### Comparing band gap and volume per atom across crystals of space group I4_1md

For 7 crystals of space group I4_1md, we worked out the band gap and volume per atom. The method was HSE06, and the program was the unnamed code. The table shows the values.

| crystal | band gap (eV) | volume per atom (Å³) |
|---|---|---|
| IrRuO4 | 0.00 | 10.319 |
| HfSnO4 | 4.11 | 12.335 |
| TaP | 0.00 | 15.590 |
| VGeS4 | 0.00 | 18.745 |
| Al2Se3 | 3.53 | 27.994 |
| Ga2Se3 | 2.74 | 28.540 |
| In2Se3 | 2.28 | 34.884 |

Looking at the band gap and the volume per atom together, we find no clear relation between them. Of the crystals in the table, 3 contain selenium. On average, their band gap is 2.85 eV. For the remaining ones it is 1.03 eV.